Computed mean nearest-neighbour distance, formation energy and density of states near the Fermi level of selected crystals of three elements

Listed here are the mean nearest-neighbour distance, formation energy and density of states near the Fermi level of 6 crystals of three elements, as obtained from PBE calculations run in Quantum ESPRESSO.

```
crystal            mean nearest-neighbour distance (Å)  formation energy (eV/atom)  DOS within 0.2 eV of the Fermi level (states/eV per atom)
Ti3Co2Mo (Fmm2)                                  2.516                      −0.213                                                        1.3
SrLaBi (I4/mmm)                                  3.479                      −0.766                                                        1.0
VRe3P4 (Pmm2)                                    2.400                      −0.371                                                        0.4
TaMoN2 (P6_3/mmc)                                2.188                      −0.662                                                        0.3
Hf3Nb2C5 (I4/mmm)                                2.267                      −0.841                                                        0.3
Nb2VN3 (P-6m2)                                   2.168                      −1.119                                                        0.1
```

The mean nearest-neighbour distance ranges from 2.168 Å for Nb2VN3 to 3.479 Å for SrLaBi. Crystals with a higher density of states near the Fermi level mostly have a larger mean nearest-neighbour distance as well. Compare Ti3Co2Mo with SrLaBi. The density of states near the Fermi level of Ti3Co2Mo is higher (1.3 states/eV per atom against 1.0 states/eV per atom), while its mean nearest-neighbour distance is smaller (2.516 Å against 3.479 Å), contrary to the tendency.